## Table of mean nearest-neighbour distance, work function and density of states near the Fermi level for films that contain silicon

For 9 films that contain silicon, the table gives the mean nearest-neighbour distance, work function and density of states near the Fermi level as calculated in SIESTA 5.4.2 at the RPBE level.

```json
[
  {"crystal": "Si2C(100)", "crystal structure": "Imm2", "film": "4.8 Å", "mean nearest-neighbour distance (Å)": 1.96, "work function (eV)": 5.06, "DOS within 0.2 eV of the Fermi level (states/eV per atom)": 0.55},
  {"crystal": "CoNi3Si4(100)", "crystal structure": "–", "film": "8 Å, Si at the surface", "mean nearest-neighbour distance (Å)": 2.31, "work function (eV)": 4.80, "DOS within 0.2 eV of the Fermi level (states/eV per atom)": 0.49},
  {"crystal": "CoNi3Si3Sn(100)", "crystal structure": "–", "film": "8 Å, Sn at the surface", "mean nearest-neighbour distance (Å)": 2.32, "work function (eV)": 4.27, "DOS within 0.2 eV of the Fermi level (states/eV per atom)": 0.40},
  {"crystal": "NiPdSi2(010)", "crystal structure": "–", "film": "11 Å, Si at the surface", "mean nearest-neighbour distance (Å)": 2.36, "work function (eV)": 4.49, "DOS within 0.2 eV of the Fermi level (states/eV per atom)": 0.40},
  {"crystal": "Ni2Pd2Si3Ge(010)", "crystal structure": "–", "film": "11 Å, Ge at the surface", "mean nearest-neighbour distance (Å)": 2.39, "work function (eV)": 4.42, "DOS within 0.2 eV of the Fermi level (states/eV per atom)": 0.48},
  {"crystal": "NiSi(001)", "crystal structure": "Pmmn", "film": "9.4 Å", "mean nearest-neighbour distance (Å)": 2.39, "work function (eV)": 4.53, "DOS within 0.2 eV of the Fermi level (states/eV per atom)": 0.51},
  {"crystal": "TiNiSi2(001)", "crystal structure": "Pmmn", "film": "14.5 Å", "mean nearest-neighbour distance (Å)": 2.40, "work function (eV)": 3.23, "DOS within 0.2 eV of the Fermi level (states/eV per atom)": 0.62},
  {"crystal": "Li5Ga6Ru5Si4(110)", "crystal structure": "–", "film": "11 Å, Si at the surface", "mean nearest-neighbour distance (Å)": 2.55, "work function (eV)": 3.90, "DOS within 0.2 eV of the Fermi level (states/eV per atom)": 0.45},
  {"crystal": "WMoSi4(100)", "crystal structure": "C2/m", "film": "7.8 Å", "mean nearest-neighbour distance (Å)": 2.57, "work function (eV)": 4.36, "DOS within 0.2 eV of the Fermi level (states/eV per atom)": 0.58}
]
```

The mean nearest-neighbour distance is largest for WMoSi4(100), at 2.57 Å, and smallest for Si2C(100), at 1.96 Å. Compared pair by pair, the crystal whose mean nearest-neighbour distance is larger usually has the smaller work function. The tendency does not hold for NiSi(001) and CoNi3Si3Sn(100). Although NiSi(001) has a larger mean nearest-neighbour distance (2.39 Å against 2.32 Å), its work function of 4.53 eV is larger than the 4.27 eV of CoNi3Si3Sn(100). NiSi(001) and TiNiSi2(001) have nearly the same mean nearest-neighbour distance, 2.39 Å and 2.40 Å, but clearly different work functions: 4.53 eV and 3.23 eV.